# Table of mean nearest-neighbour distance and formation energy for crystals that contain tellurium

The following table holds results for 16 crystals that contain tellurium, namely their mean nearest-neighbour distance and formation energy. These were computed with LDA in CP2K 2026.2. The mean atomic mass is taken from the formula of each crystal and does not come from the calculations.

```
crystal              mean atomic mass (u)  mean nearest-neighbour distance (Å)  formation energy (eV/atom)
Bi2Sb2Te3Se3 (C2/m)                128.12                               2.8858                     -0.2031
BiSbTeSe2 (Cm)                     123.26                               2.9074                     -0.2477
ZrSn3Te8 (R-3m)                    122.35                               2.8976                     -0.2590
CdSnTe2 (R-3m)                     121.58                               3.0299                     -0.2532
Mg2Hg2Te3Se (Pm)                   113.95                               2.6879                     -0.4934
CuAgHgSiTe4 (I-4)                  113.81                               2.5901                     -0.0593
AlAgSb2Te5 (P3m1)                  112.93                               2.9096                     -0.1623
GeSnTe2 (Pm)                       111.63                               2.8797                     -0.1356
As8Te9 (R-3m)                      102.81                               2.8189                     -0.0050
Zn3CdTe4 (P-43m)                   102.37                               2.6393                     -0.4008
MgCdTe2 (Pmc2_1)                    97.98                               2.7810                     -0.5880
Sn4TeSe6S (Cm)                      92.36                               2.6918                     -0.2952
Zn4Te3Se (P-4m2)                    90.41                               2.5479                     -0.4730
Co3Ni3Sn4Te3S (Cm)                  88.76                               2.3924                     -0.0586
Zn3Te2Se (C2/m)                     88.39                               2.6566                     -0.2376
Zn4TeSeS2 (P3m1)                    66.53                               2.3561                     -0.6883
```

The mean nearest-neighbour distance ranges from 2.3561 Å for Zn4TeSeS2 to 3.0299 Å for CdSnTe2. The mean atomic mass mostly follows the mean nearest-neighbour distance, so that a larger mean nearest-neighbour distance tends to come with a higher mean atomic mass. CuAgHgSiTe4 and MgCdTe2 are one counterexample. The mean nearest-neighbour distance of MgCdTe2 (2.7810 Å) is larger than that of CuAgHgSiTe4 (2.5901 Å), but the mean atomic mass of MgCdTe2 (97.98 u) is lower than that of CuAgHgSiTe4 (113.81 u).